Calculated density of states near the Fermi level and work function for single layers

The table lists the density of states near the Fermi level and work function of 12 single layers, calculated with revPBE in GPAW 26.7.0. Before these calculations, the structures had been relaxed with another method, PBE.

```
crystal      DOS within 0.2 eV of the Fermi level (states/eV per atom)  work function (eV)
TaSnSe3S                                                         0.397               5.182
Ti2WSn2Se10                                                      0.389               5.237
GePbSe2S2                                                        0.241               5.767
NbSnSe3S                                                         0.410               5.224
VSn2S6                                                           0.358               5.930
Hf2VS6                                                           0.492               5.905
VMo2S6                                                           0.329               5.497
VSnSe3S                                                          0.458               5.421
Nb2ReMoS8                                                        0.302               5.788
Nb2MoSnS8                                                        0.386               5.875
WMo3Te8                                                          0.196               4.328
YCI                                                              0.297               4.281
```

VSn2S6 has the largest work function in the table, 5.930 eV, and YCI the smallest, 4.281 eV. The work function and the density of states near the Fermi level show no clear relation in this table. Grouping the crystals helps here: the 9 that contain sulfur have a mean work function of 5.621 eV, the rest a mean of 4.615 eV.